## Comparison of films with (11-20) faces by calculated surface energy and mean nearest-neighbour distance

The surface energy and mean nearest-neighbour distance of 8 films with (11-20) faces are listed in the table below. All values were calculated with EAM in LAMMPS.

| crystal | crystal structure | film | surface energy (J/m²) | mean nearest-neighbour distance (Å) |
|---|---|---|---|---|
| Ni(11-20) | hcp | 4.9 Å | 2.036 | 2.445 |
| Ni2Cu5(11-20) | R-3m | 3.8 Å | 2.567 | 2.494 |
| CoCu2Ag(11-20) | P-6m2 | 5.2 Å | 1.463 | 2.500 |
| Al3Cu4(11-20) | R-3m | 6.7 Å | 1.206 | 2.538 |
| Al3Cu(11-20) | R-3m | 7.1 Å | 1.177 | 2.589 |
| Ru(11-20) | hcp | 6.8 Å | 3.159 | 2.642 |
| Re(11-20) | hcp | 8.3 Å | 2.937 | 2.684 |
| Ag(11-20) | R-3m | 5.7 Å | 1.073 | 2.793 |

Values of the mean nearest-neighbour distance range from 2.445 Å for Ni(11-20) to 2.793 Å for Ag(11-20). The mean nearest-neighbour distance and the surface energy do not appear to be related in any systematic way here. For Ni2Cu5(11-20) and CoCu2Ag(11-20), the mean nearest-neighbour distance is almost identical (2.494 Å against 2.500 Å), whereas the surface energy differs clearly (2.567 J/m² against 1.463 J/m²).